A look at point defects in crystals that contain lithium through their outward shift of the neighbours, maximum shift of a host atom and defect formation energy

Here are 9 point defects in crystals that contain lithium, each with its outward shift of the neighbours, maximum shift of a host atom and defect formation energy as calculated by MACE-MPA-0. The calculations were run in MACE.

```
crystal    crystal structure                                      defect  mean outward shift of neighbours (Å)  max. shift of a host atom (Å)  defect formation energy (eV)
LiTaGeO5                C2/c         Ta-on-Ge antisite, cell of 32 atoms                                 0.095                           0.14                          -3.1
NaLiTa2O6                 R3         Li-on-Na antisite, cell of 40 atoms                                -0.076                           0.13                          -0.3
Sr2LiCoN2           P4_2/mnm         Li-on-Co antisite, cell of 24 atoms                                 0.052                           0.09                           0.0
BaLi4P2             I4_1/amd          Li-on-P antisite, cell of 28 atoms                                 0.146                           0.75                           3.7
Li2CO3                  C2/c                Li vacancy, cell of 35 atoms                                 0.158                           0.24                           3.9
LiAlO2                  R-3m                Li vacancy, cell of 27 atoms                                 0.046                           0.06                           4.0
Li2NbBiO6                 R3  Li vacancy (site 2 of 2), cell of 39 atoms                                 0.107                           0.18                           4.5
Li3N                P6_3/mmc          Li-on-N antisite, cell of 24 atoms                                 0.171                           0.20                           4.9
KLi4NbO5                 P-1   O vacancy (site 4 of 5), cell of 43 atoms                                 0.379                           0.55                           5.5
```

Crystals with a higher defect formation energy tend to have a larger outward shift of the neighbours as well. Compare the Li vacancy in LiAlO2 and the Ta-on-Ge antisite in LiTaGeO5: the defect formation energy is higher for the Li vacancy in LiAlO2 (4.0 eV, against -3.1 eV), while the outward shift of the neighbours is smaller (0.046 Å, against 0.095 Å). The defect formation energy ranges from -3.1 eV for the Ta-on-Ge antisite in LiTaGeO5 up to 5.5 eV for the O vacancy in KLi4NbO5. Each defect here is neutral, and its energy is defined with respect to the pure elements, with which atoms are exchanged.